The table below lists 17 films with (001) faces. For each crystal it gives the work function and density of states near the Fermi level. All values were calculated with HSE06 in the unnamed code. The crystal structures were relaxed before these calculations. This was done with another method, PBEsol.

| crystal | crystal structure | film | work function (eV) | DOS within 0.2 eV of the Fermi level (states/eV per atom) |
|---|---|---|---|---|
| AlPd16Si(001) | – | 8 Å, Si at the surface | 5.02 | 0.62 |
| Nb2W(001) | – | 10 Å, Nb at the surface | 3.93 | 0.83 |
| AlInPd16(001) | – | 8 Å, In at the surface | 4.98 | 0.65 |
| Y5Sc10Au3Te12(001) | – | 9 Å, Sc at the surface | 3.20 | 0.48 |
| NbWSi(001) | – | 10 Å, Si at the surface | 4.73 | 0.52 |
| NbWMo(001) | – | 10 Å, Mo at the surface | 3.66 | 1.19 |
| Sn4S5(001) | I4/m | 11.1 Å | 4.67 | 0.37 |
| TaNbW(001) | – | 10 Å, Ta at the surface | 4.09 | 0.54 |
| AlGaPd16(001) | – | 8 Å, Ga at the surface | 5.01 | 0.71 |
| AlPd8(001) | – | 8 Å, Al at the surface | 4.97 | 0.69 |
| V4Pd5(001) | – | 7 Å, Pd at the surface | 4.25 | 0.54 |
| ZrTiCo(001) | – | 10 Å, Zr at the surface | 3.79 | 0.52 |
| InAu3BiSb(001) | P2_1/m | 8.8 Å | 4.38 | 0.34 |
| Cu3Sn(001) | – | 10 Å, Sn at the surface | 4.37 | 0.28 |
| Y5AuTe4(001) | – | 9 Å, Y at the surface | 3.08 | 0.58 |
| TiCu6Sn(001) | – | 10 Å, Ti at the surface | 3.73 | 0.49 |
| V8Ag5Pd5(001) | – | 7 Å, Ag at the surface | 4.18 | 0.43 |

Which crystal has the largest work function? The answer is AlPd16Si(001), with 5.02 eV. The smallest work function is found for Y5AuTe4(001), with 3.08 eV. We looked for a connection between the work function and the density of states near the Fermi level. In this table, none is clearly visible.